The following distance to the site's neighbours, maximum atomic spin moment and change in volume per atom values were obtained from VASP 6.6.1 calculations with PBEsol. The set comprised 18 point defects in crystals that contain cobalt.

```
crystal     crystal structure                                                             defect  mean distance to neighbours (Å)  max. spin moment of an atom (μB)  change in volume (%)
TiAlCoPt                 Pmmm                                                             25% Ni                            2.641                             0.648                -1.624
Co2Pt               CdI2 type                                                           11.1% Cu                            2.608                             1.767                -1.209
Al2CoAg                P4/mmm  Cu-doped, −3% biaxial strain in the (001) plane, cell of 32 atoms                            2.765                             0.380                -1.205
Fe6Co5Ni                 Pmmm                                                           8.33% Cu                            2.458                             2.730                -0.132
Li2CoNiO4                Imma                                         Si-doped, cell of 32 atoms                            1.810                             0.977                 0.032
ZrCoH3                   Cmcm                                                           12.5% Ni                            1.732                             0.205                 0.156
Fe3Co                    Pmma                                                             25% Ni                            2.434                             2.639                 0.238
Ba2CoWO6                Fm-3m                                         Cu-doped, cell of 40 atoms                            2.101                             2.627                 0.543
MnCo2Si               Heusler                                         Ge-doped, cell of 32 atoms                            2.441                             2.960                 0.640
Fe2Co3Ni3               P-4m2                                                           8.33% Al                            2.503                             2.668                 0.668
Co3RuSi4                   R3                                                           12.5% Al                            2.604                             0.336                 1.058
MnCoSn2               Heusler                                                           6.25% Pb                            2.838                             2.677                 1.268
FeCo3Ni3Pt               Pmm2                                                           8.33% Ir                            2.550                             2.711                 1.320
CoPtO2                   R-3m                                                             25% Cu                            1.970                             0.631                 1.852
TiAlCo4                 F-43m                                         In-doped, cell of 24 atoms                            2.792                             0.544                 2.165
Fe3CoNi2                 P3m1                                                           16.7% Pt                            2.635                             2.660                 2.894
CoMoSi           half-Heusler                                                             25% Ru                            2.471                             0.000                 3.705
Al4Co2NiAg               Pmmm                                                             25% Au                            2.599                             0.645                 4.756
```

The data showed no consistent trend between the maximum atomic spin moment and the change in volume per atom.